For 20 crystals that contain lanthanum we calculated the formation energy and density with r2SCAN in the unnamed plane-wave code. The values are set out in the following table. Mean atomic masses are taken from the formulae rather than from the calculations.

```
crystal             formation energy (eV/atom)  mean atomic mass (u)  density (g/cm³)
La12Mg2InPb (P1)                       -0.2097                 127.3             6.23
LaCd2 (P6/mmm)                         -0.4167                 121.2             7.51
LaLuSe3 (Pnma)                         -2.2358                 110.2             6.65
LaGa (Cmcm)                            -0.6944                 104.3             6.17
La2Al2InSb (Imm2)                      -0.6881                  94.7             5.79
LaNi2SiSn (I4mm)                       -0.6408                  80.6             7.25
LaFeSi (P4/nmm)                        -0.4294                  74.3             6.14
Ba2LaSbO6 (C2/m)                       -2.8639                  63.1             6.49
KLaHf2O6 (I-42m)                       -3.5242                  63.1             7.69
LaNbS4 (I4_1/a)                        -1.5998                  60.0             3.97
LaGa2Ag3O6 (C2/m)                      -1.6476                  58.2             6.92
La2TiNiS6 (Fm-3m)                      -1.5874                  57.7             4.80
LaFe2BiO6 (R3)                         -2.0619                  55.6             7.43
CsLaZr2O6 (Amm2)                       -3.4262                  55.0             6.22
BaLiLaTeO6 (F-43m)                     -2.4931                  50.7             6.57
LaScO3 (P-6m2)                         -3.4417                  46.4             4.13
La2YSc3O9 (P4/mmm)                     -3.5615                  43.0             5.47
KLaZrTiO6 (P2/m)                       -3.3745                  41.3             5.27
LaYSiGeO7 (P1)                         -3.1389                  40.0             4.67
La2ScAl3O9 (P-3m1)                     -3.4465                  36.5             5.83
```

The formation energy ranges from -3.5615 eV/atom for La2YSc3O9 to -0.2097 eV/atom for La12Mg2InPb. On the whole, crystals with a higher formation energy also have a higher mean atomic mass.

BaLiLaTeO6 and KLaHf2O6 are an exception: the formation energy of BaLiLaTeO6 is higher (-2.4931 eV/atom against -3.5242 eV/atom), but its mean atomic mass of 50.7 u is lower than that of KLaHf2O6 (63.1 u). Averaged over the 11 crystals that contain oxygen, the formation energy is -2.9982 eV/atom. For the others the mean is -0.9447 eV/atom.